# Distance to the site's neighbours and change in volume per atom of point defects in crystals that contain phosphorus

I calculated distance to the site's neighbours and change in volume per atom for 16 point defects in crystals that contain phosphorus with r2SCAN, using GPAW. The results are collected in the table below.

| crystal | crystal structure | defect | mean distance to neighbours (Å) | change in volume (%) |
|---|---|---|---|---|
| B6P | R-3m | S-doped, cell of 28 atoms | 1.8844 | 0.843 |
| Nb4As3P | C2 | W-doped, cell of 32 atoms | 2.5776 | -0.641 |
| Al2GaAs2P | Pm | Ge-doped, cell of 24 atoms | 2.4559 | 1.348 |
| Al4AsP3 | R3m | Ge-doped, cell of 32 atoms | 2.4641 | 1.067 |
| TaWMoP3 | Amm2 | 16.7% C | 2.3651 | -4.318 |
| B3AsP2 | Imm2 | Te-doped, cell of 30 atoms | 2.2150 | 1.924 |
| GaP | wurtzite | 25% Zn | 2.3641 | -1.235 |
| Rb3KZnP2 | R3m | 12.5% Se | 2.3161 | 2.791 |
| Al3Ga3PN5 | P1 | 6.67% S | 2.3355 | 3.414 |
| Al4As3P | Pmm2 | 25% Pb | 2.7976 | 9.940 |
| TaP | I4_1md | 25% Nb | 2.5375 | 0.179 |
| AlInSbP | R3m | 25% Be | 2.4030 | -3.393 |
| TaNbP4 | Cm | Hf-doped, cell of 36 atoms | 2.8080 | 0.713 |
| Ga6SbAs2P3 | P3m1 | 16.7% Fe | 2.4098 | -1.050 |
| Li4Zn4As3P | P-43m | In-doped, cell of 24 atoms | 2.6746 | 4.650 |
| Al3AsP2 | P3m1 | Se-doped, cell of 24 atoms | 2.5288 | -0.451 |

Within this set, the distance to the site's neighbours does not follow the change in volume per atom in any recognizable manner.